Crystals of space group Cm, calculated formation energy, effective electron mass and mean nearest-neighbour distance

The table lists the formation energy, effective electron mass and mean nearest-neighbour distance of 8 crystals of space group Cm, calculated with r2SCAN+D3(BJ) in VASP. The mean atomic mass column follows directly from each formula.

| crystal | formation energy (eV/atom) | electron mass (mₑ) | mean nearest-neighbour distance (Å) | mean atomic mass (u) |
|---|---|---|---|---|
| Ga2SeS | -0.67 | 0.3 | 2.3830 | 62.62 |
| W3MoTeS7 | -0.87 | 0.6 | 2.4242 | 83.29 |
| BiSb3S6 | -0.35 | 0.3 | 2.5128 | 76.66 |
| GaIn7Se8 | -0.66 | 0.1 | 2.6073 | 94.08 |
| ZrSn3Se7S | -0.70 | 0.5 | 2.6517 | 86.02 |
| BiSb3Te2Se4 | -0.24 | 0.1 | 2.8340 | 114.53 |
| BiSb3Te5Se | -0.19 | 0.1 | 2.9434 | 129.12 |
| Bi3SbTe6 | -0.23 | 0.1 | 3.0620 | 151.43 |

The tendency is clear but not strict: a larger effective electron mass usually means a lower formation energy. An exception: BiSb3S6, with effective electron mass 0.3 mₑ, has a formation energy of -0.35 eV/atom, while GaIn7Se8, with effective electron mass 0.1 mₑ, has -0.66 eV/atom. So BiSb3S6 has the larger effective electron mass, but its formation energy is higher.